Table of distance to the site's neighbours, maximum gap near the Fermi level and change in volume per atom for point defects in crystals that contain molybdenum

Here we look at 9 point defects in crystals that contain molybdenum. Their distance to the site's neighbours, maximum gap near the Fermi level and change in volume per atom were calculated in CP2K with rev-vdW-DF2, and the table below shows the results.

| crystal | crystal structure | defect | mean distance to neighbours (Å) | max. gap near the Fermi level (eV) | change in volume (%) |
|---|---|---|---|---|---|
| WMoSe3S | P3m1 | 25% Bi | 2.89 | 0.91 | 4.5 |
| WMoTe2Se2 | P-6m2 | S-doped, cell of 24 atoms | 2.40 | 0.82 | -1.8 |
| WMoS4 | P-6m2 | Cl-doped, −1% biaxial strain in the (0001) plane, cell of 24 atoms | 2.53 | 0.65 | 0.2 |
| Mo4Se7S | R3m | I-doped, cell of 24 atoms | 2.84 | 0.56 | 2.5 |
| Mo4TeSe3S4 | Pm | 12.5% Nb | 2.49 | 0.50 | 0.4 |
| MoSeS | P6_3mc | I-doped, +1.5% biaxial strain in the (0001) plane, cell of 24 atoms | 2.82 | 0.48 | 2.9 |
| MoTe2 | P6_3/mmc | 6.25% Sb | 2.78 | 0.39 | -1.2 |
| MoS2 | P6_3/mmc | 12.5% Hf | 2.49 | 0.36 | 1.7 |
| WMoTe4 | P-3m1 | 4.17% P | 2.43 | 0.24 | -1.5 |

The change in volume per atom ranges from -1.8 % for S-doped WMoTe2Se2 up to 4.5 % for WMoSe3S with 25% Bi. Crystals with a larger distance to the site's neighbours tend to have a larger change in volume per atom as well. Not every pair follows the trend. Compare MoTe2 with 6.25% Sb and MoS2 with 12.5% Hf: the distance to the site's neighbours is 2.78 Å for MoTe2 with 6.25% Sb and 2.49 Å for MoS2 with 12.5% Hf, while the change in volume per atom is -1.2 % and 1.7 %, so here the change in volume per atom is smaller for the crystal whose distance to the site's neighbours is larger. The 6 crystals that contain sulfur have a mean change in volume per atom of 2.0 %, while the others average -1.5 %.